## Computed density, mean nearest-neighbour distance and shear modulus across crystals of space group P2/m

Listed are 7 crystals of space group P2/m together with their density, mean nearest-neighbour distance and shear modulus. The numbers come from calculations with MACE-MPA-0, run in MACE.

| crystal | density (g/cm³) | mean nearest-neighbour distance (Å) | shear modulus (GPa) |
|---|---|---|---|
| LiAl10CuO16 | 3.786 | 1.8539 | 103.0 |
| ZrTi2VC2N2 | 5.819 | 2.1364 | 159.8 |
| Sn4Pb2Se3S3 | 6.198 | 2.9899 | 21.1 |
| TiNb3 | 7.547 | 2.8273 | 16.5 |
| Ti2TaNbMo4 | 9.517 | 2.7207 | 65.0 |
| NiPtRu2 | 13.799 | 2.6760 | 132.5 |
| TaNbW2 | 15.666 | 2.8014 | 92.8 |

There is a general tendency for a larger mean nearest-neighbour distance to go with a lower shear modulus. Do not expect it to hold for every pair. There are exceptions, ZrTi2VC2N2 among them. Its mean nearest-neighbour distance (2.1364 Å) is larger than that of LiAl10CuO16 (1.8539 Å), while its shear modulus (159.8 GPa) is higher than that of LiAl10CuO16 (103.0 GPa). Although the mean nearest-neighbour distance of Ti2TaNbMo4 (2.7207 Å) nearly matches that of NiPtRu2 (2.6760 Å), the shear modulus of Ti2TaNbMo4 is 65.0 GPa, well away from the 132.5 GPa of NiPtRu2.